For 10 point defects in crystals that contain carbon, the distance to the site's neighbours and density of states near the Fermi level below were computed with PBEsol using the unnamed code.

<table>
<tr><th>crystal</th><th>crystal structure</th><th>defect</th><th>mean distance to neighbours (Å)</th><th>DOS within 0.4 eV of the Fermi level (states/eV per atom)</th></tr>
<tr><td>TaSi4C5</td><td>P3m1</td><td>Ga-doped, cell of 40 atoms</td><td>2.029</td><td>0.11</td></tr>
<tr><td>Si2Ge3C</td><td>P3m1</td><td>Ga-doped, cell of 54 atoms</td><td>2.327</td><td>0.11</td></tr>
<tr><td>Zr2Al4C5</td><td>R-3m</td><td>N-doped, cell of 33 atoms</td><td>2.051</td><td>0.12</td></tr>
<tr><td>Si3Ge3SnC</td><td>Pmm2</td><td>8.33% Al</td><td>2.162</td><td>0.18</td></tr>
<tr><td>Ta2GaC</td><td>P6_3/mmc</td><td>Zn-doped, cell of 32 atoms</td><td>2.948</td><td>0.35</td></tr>
<tr><td>TaC</td><td>rock salt</td><td>Cr-doped, cell of 32 atoms</td><td>2.172</td><td>0.35</td></tr>
<tr><td>VSiC2</td><td>P3m1</td><td>P-doped, cell of 48 atoms</td><td>1.827</td><td>0.37</td></tr>
<tr><td>TiAlMo2C2</td><td>P6_3/mmc</td><td>25% V</td><td>2.013</td><td>0.44</td></tr>
<tr><td>V2GaC</td><td>P6_3/mmc</td><td>Al-doped, cell of 32 atoms</td><td>2.794</td><td>0.56</td></tr>
<tr><td>Ta2CN</td><td>Cmc2_1</td><td>B-doped, cell of 32 atoms</td><td>2.266</td><td>0.58</td></tr>
</table>

Zn-doped Ta2GaC has the largest distance to the site's neighbours in the table, 2.948 Å, and P-doped VSiC2 the smallest, 1.827 Å. Sorting by density of states near the Fermi level gives no clear order in distance to the site's neighbours.